Calculated change in volume per atom and maximum gap near the Fermi level for point defects in crystals that contain oxygen

Here are calculated values for 11 point defects in crystals that contain oxygen, covering change in volume per atom and maximum gap near the Fermi level, obtained with HSE06 using the unnamed plane-wave code.

| crystal | crystal structure | defect | change in volume (%) | max. gap near the Fermi level (eV) |
|---|---|---|---|---|
| TiO2 | I4_1/amd | P-doped, cell of 30 atoms | 5.3 | 1.870 |
| MgWO4 | P2/c | P-doped, cell of 24 atoms | 12.9 | 1.891 |
| SrO2 | Cmcm | Na-doped, cell of 48 atoms | -0.1 | 2.953 |
| HfO2 | P4_2/nmc | W-doped, cell of 48 atoms | -0.8 | 3.143 |
| SrSc2O4 | Cmcm | Bi-doped, cell of 42 atoms | 2.6 | 3.392 |
| Li2O | Pnma | Cd-doped, cell of 48 atoms | 6.6 | 3.614 |
| Sr3V2O8 | R-3m | S-doped, cell of 52 atoms | 3.0 | 4.491 |
| Sr2Hf3O8 | C2/m | Se-doped, cell of 26 atoms | 3.8 | 4.774 |
| ZrSiO4 | I4_1/amd | B-doped, cell of 48 atoms | -1.2 | 4.997 |
| CaWO4 | I4_1/a | 10% Mg | -1.6 | 5.715 |
| MgO2 | Pa-3 | Be-doped, cell of 48 atoms | -2.2 | 6.523 |

The maximum gap near the Fermi level spans from 1.870 eV for P-doped TiO2 up to 6.523 eV for Be-doped MgO2. Crystals with a larger maximum gap near the Fermi level tend to have a smaller change in volume per atom, though the trend is not strict. One pair that goes against the trend is Se-doped Sr2Hf3O8 and W-doped HfO2. The maximum gap near the Fermi level is 4.774 eV for Se-doped Sr2Hf3O8 and 3.143 eV for W-doped HfO2, while the change in volume per atom is 3.8 % and -0.8 %, so the change in volume per atom of Se-doped Sr2Hf3O8 is larger despite its larger maximum gap near the Fermi level. Cd-doped Li2O versus Na-doped SrO2 breaks the pattern too. Although Cd-doped Li2O is the one with the larger maximum gap near the Fermi level (3.614 eV, where Na-doped SrO2 has 2.953 eV), its change in volume per atom is larger, with 6.6 % for Cd-doped Li2O compared with -0.1 % for Na-doped SrO2.